## Sheets that contain bromine and their calculated band gap and electron affinity

Each of the 13 sheets that contain bromine in the table was calculated with LDA using GPAW 26.7.0, and the columns give their band gap and electron affinity. These calculations start from structures relaxed with rev-vdW-DF2, not with the method used for the properties themselves.

```
crystal	form	band gap (eV)	electron affinity (eV)
MoBr2O2	single layer	0.918	5.9
CrGaS2Br2	single layer	0.250	5.7
CrSBr	2 layers	0.157	5.6
GaSBr	single layer	1.304	5.3
CrBr3	single layer	1.344	5.0
GePbPBr	2 layers	0.518	4.9
MnZnBr4	single layer	1.132	4.9
SnPbBr4	2 layers	2.036	4.7
PbBr2	parallel, Br over Pb	2.494	4.3
Al2InTlBr8	2 layers	2.201	4.2
AlTlBr4	2 layers	2.473	4.2
CdPbBr4	2 layers	2.726	4.1
InBr	3 layers	1.210	3.5
```

The band gap and the electron affinity run roughly against each other: a larger band gap usually comes with a smaller electron affinity. An exception is found in PbBr2 and InBr, where the crystal with the larger band gap, PbBr2 (2.494 eV against 1.210 eV), has the larger electron affinity, 4.3 eV against 3.5 eV. The mean band gap is 0.570 eV for the 3 crystals that contain sulfur and 1.705 eV for all other crystals in the table. Of the crystals listed, CdPbBr4 has the largest band gap, 2.726 eV, and CrSBr the smallest, 0.157 eV.